**Crystals that contain bismuth: density of states near the Fermi level, bulk modulus and volume per atom**

This entry gives density of states near the Fermi level, bulk modulus and volume per atom for 6 crystals that contain bismuth. The values come from r2SCAN calculations in VASP. The mean atomic mass is not a calculated result. It follows from the formula.

```
crystal             mean atomic mass (u)  DOS within 0.2 eV of the Fermi level (states/eV per atom)  bulk modulus (GPa)  volume per atom (Å³)
GaIn2Bi2P (I-4m2)                    125                                                       0.04               46.65                  31.8
BiO2 (rutile)                         80                                                       0.36              137.47                  15.4
Nb6BiSb (Pm-3)                       111                                                       0.42              173.90                  18.8
Al2InBiAs2 (P3m1)                     88                                                       0.11               55.02                  27.5
NbSiBi (P4/nmm)                      110                                                       0.27              119.23                  19.6
LaBi3 (Cu3Au type)                   191                                                       0.54               55.93                  31.4
```

There is a tendency here. Crystals with a higher density of states near the Fermi level usually have a higher bulk modulus. LaBi3 goes against this: its density of states near the Fermi level is higher than that of BiO2 (0.54 states/eV per atom against 0.36 states/eV per atom), yet its bulk modulus is lower (55.93 GPa against 137.47 GPa).